### Point defects in crystals that contain molybdenum and their density of states near the Fermi level and maximum shift of a host atom

We have now calculated the density of states near the Fermi level and maximum shift of a host atom for 12 point defects in crystals that contain molybdenum, using r2SCAN+rVV10 in VASP, and the results are collected in the table.

| crystal | crystal structure | defect | DOS within 0.4 eV of the Fermi level (states/eV per atom) | max. shift of a host atom (Å) |
|---|---|---|---|---|
| NbMoTe2Se2 | P-6m2 | Nb vacancy, cell of 23 atoms | 0.50 | 0.10 |
| TaMoTe2Se2 | P3m1 | Se vacancy (next to 3 Mo), cell of 23 atoms | 0.47 | 0.10 |
| Nb2WMoS8 | Pmm2 | Mo-on-S antisite (site 4 of 4), cell of 24 atoms | 0.43 | 0.17 |
| Nb2WMoSe8 | Pmm2 | W interstitial, cell of 25 atoms | 0.38 | 1.01 |
| NbMoTeSe3 | P3m1 | Mo-on-Nb antisite, cell of 24 atoms | 0.35 | 0.11 |
| TiMo3Te6Se2 | P3m1 | Se vacancy (next to 3 Mo), cell of 35 atoms | 0.35 | 0.53 |
| TiMoTe4 | P-6m2 | Te-on-Ti antisite, cell of 24 atoms | 0.29 | 0.36 |
| NbW2MoSe8 | Pmm2 | Se vacancy (next to 1 Mo and 2 W), cell of 23 atoms | 0.28 | 0.06 |
| TiMo3Se4S4 | Pmm2 | Mo-on-Se antisite (next to 2 Mo and 1 Ti), cell of 24 atoms | 0.27 | 0.13 |
| HfMoTeSe3 | P3m1 | Te-on-Hf antisite, cell of 24 atoms | 0.27 | 0.24 |
| NbWMo2Se8 | P-6m2 | W-on-Mo antisite, cell of 36 atoms | 0.23 | 0.01 |
| TaW2MoSe8 | Pmm2 | Se vacancy (site 3 of 4), cell of 23 atoms | 0.15 | 0.17 |

As far as this table goes, the maximum shift of a host atom and the density of states near the Fermi level look unrelated.